Below are the elastic constant C33 and basal-plane lattice thermal conductivity at 300 K of 9 crystals of space group P3m1, all calculated with PBEsol in the unnamed code.

\begin{tabular}{lrr}
\hline
crystal & C33 (GPa) & basal-plane lattice thermal conductivity at 300 K (W/(m K)) \\
\hline
MgHgTe2 & 62.19 & 2 \\
Zn2Cd2TeS3 & 114.78 & 2 \\
Cd2HgS3 & 94.84 & 3 \\
MgCd3Te2Se2 & 71.69 & 4 \\
Ga2InSbAs2 & 116.67 & 8 \\
Zn3CdSeS3 & 129.06 & 12 \\
In6SbP5 & 119.18 & 13 \\
In2AsP & 116.04 & 30 \\
Al5GaN6 & 362.68 & 166 \\
\hline
\end{tabular}

Broadly speaking, a crystal with a higher basal-plane lattice thermal conductivity at 300 K also has a higher elastic constant C33, but the pattern is not strict. MgCd3Te2Se2 and Zn2Cd2TeS3 go the other way. The basal-plane lattice thermal conductivity at 300 K is 4 W/(m K) for MgCd3Te2Se2 and 2 W/(m K) for Zn2Cd2TeS3, so higher for MgCd3Te2Se2, but the elastic constant C33 of MgCd3Te2Se2 is lower, 71.69 GPa against 114.78 GPa.